This table covers 17 point defects in crystals that contain tungsten. The maximum gap near the Fermi level, defect formation energy and maximum shift of a host atom shown for each were computed with rev-vdW-DF2, and the runs were done in VASP 6.6.1.

| crystal | crystal structure | defect | max. gap near the Fermi level (eV) | defect formation energy (eV) | max. shift of a host atom (Å) |
|---|---|---|---|---|---|
| WS2 | P6_3/mmc | Ar interstitial, cell of 25 atoms | 0.7 | 3.393 | 0.372 |
| W2Mo2Te5Se3 | P3m1 | Te vacancy (site 5 of 5), cell of 35 atoms | 0.5 | 2.267 | 0.256 |
| WMo3Te8 | Pmm2 | Mo-on-Te antisite (site 3 of 4), cell of 24 atoms | 0.3 | 4.148 | 0.199 |
| WTe2 | P6_3/mmc | Te vacancy, +2.4% biaxial strain in the (0001) plane, cell of 23 atoms | 0.3 | 3.223 | 0.195 |
| WMoSe4 | P-6m2 | W-on-Se antisite (next to 3 Mo), cell of 24 atoms | 0.7 | 5.713 | 0.119 |
| W3MoTe3Se5 | P3m1 | Se vacancy (site 2 of 5), cell of 35 atoms | 0.3 | 3.268 | 0.106 |
| W4TeSe7 | P3m1 | Se vacancy (site 6 of 7), cell of 35 atoms | 0.4 | 3.205 | 0.086 |
| W3Se2S4 | Cm | S vacancy (site 3 of 4), cell of 26 atoms | 0.6 | 3.430 | 0.084 |
| WTeSe | P6_3mc | Te-on-Se antisite, cell of 24 atoms | 0.8 | 0.730 | 0.055 |
| WMo3Se8 | Pmm2 | Se vacancy (site 1 of 4), cell of 23 atoms | 0.3 | 3.041 | 0.054 |
| WSeS | P-6m2 | S vacancy, cell of 23 atoms | 0.3 | 3.671 | 0.044 |
| WMo3Se7S | P3m1 | S-on-Se antisite (site 2 of 7), cell of 36 atoms | 0.6 | -0.508 | 0.037 |
| WMoTe2Se2 | P3m1 | Se-on-Te antisite (next to 3 Mo), cell of 24 atoms | 0.6 | -0.703 | 0.037 |
| WMoO6 | Pm | Mo-on-W antisite, cell of 32 atoms | 1.4 | 0.569 | 0.031 |
| W2Se3S | P3m1 | S-on-Se antisite (site 2 of 3), cell of 24 atoms | 0.9 | -0.618 | 0.023 |
| WMoTe3Se | P3m1 | Mo-on-W antisite, cell of 24 atoms | 0.6 | -0.538 | 0.009 |
| WMoTe4 | P-6m2 | Mo-on-W antisite, −1.5% biaxial strain in the (0001) plane, cell of 24 atoms | 0.7 | -0.624 | 0.006 |

There is a tendency for the defect formation energy and the maximum shift of a host atom to rise together, so a higher defect formation energy usually comes with a larger maximum shift of a host atom. One exception is the S vacancy in WSeS, with a defect formation energy of 3.671 eV and a maximum shift of a host atom of 0.044 Å, compared with the Te vacancy in W2Mo2Te5Se3, with a defect formation energy of 2.267 eV and a maximum shift of a host atom of 0.256 Å. Its defect formation energy is higher, but its maximum shift of a host atom is smaller. Of all the crystals listed, the Ar interstitial in WS2 has the largest maximum shift of a host atom (0.372 Å) and the Mo-on-W antisite in WMoTe4 the smallest (0.006 Å).

For the defect energies, the defects are neutral and atoms are exchanged with the pure elements.